Point defects in crystals that contain nitrogen: distance to the site's neighbours and change in volume per atom

Calculated values of distance to the site's neighbours and change in volume per atom are reported here for 9 point defects in crystals that contain nitrogen. All calculations used PET-OMat-S as implemented in UPET 0.3.1.

```
crystal     crystal structure                      defect  mean distance to neighbours (Å)  change in volume (%)
Sc2GaInN4                P2/m  Zn-doped, cell of 32 atoms                            2.315                 0.389
Sc4InN5                  R-3m                    6.25% Zr                            2.241                 0.369
GaIn3N4                  P3m1                     6.25% C                            2.151                 0.359
Zr3HfTi2N6               Amm2                     16.7% O                            2.297                 0.130
In2AsN                  P-4m2  Ge-doped, cell of 32 atoms                            2.649                 0.123
TiCrN2                 P4/mmm                      25% Fe                            2.132                 0.063
TiNbCN                  P-6m2                    16.7% Mn                            2.061                -0.342
Ga5As2PN2                  Cm                      10% Si                            1.785                -0.596
ScInN2                 P4/mmm  Co-doped, cell of 32 atoms                            2.148                -2.662
```

Change in volume per atom and distance to the site's neighbours tend to move together here. Crystals with a larger change in volume per atom mostly show a larger distance to the site's neighbours. The tendency does not hold for Sc4InN5 with 6.25% Zr compared with Ge-doped In2AsN. With change in volume per atom values of 0.369 % and 0.123 %, their distances to the site's neighbours are 2.241 Å and 2.649 Å, so the distance to the site's neighbours of Sc4InN5 with 6.25% Zr is smaller. A second exception is TiNbCN with 16.7% Mn against Co-doped ScInN2: the change in volume per atom of TiNbCN with 16.7% Mn is larger (-0.342 % against -2.662 %), yet its distance to the site's neighbours is smaller (2.061 Å against 2.148 Å). Mean distance to the site's neighbours: 2.301 Å for the 5 crystals that contain indium, 2.069 Å for the remaining ones. The distance to the site's neighbours ranges from 1.785 Å for Ga5As2PN2 with 10% Si to 2.649 Å for Ge-doped In2AsN.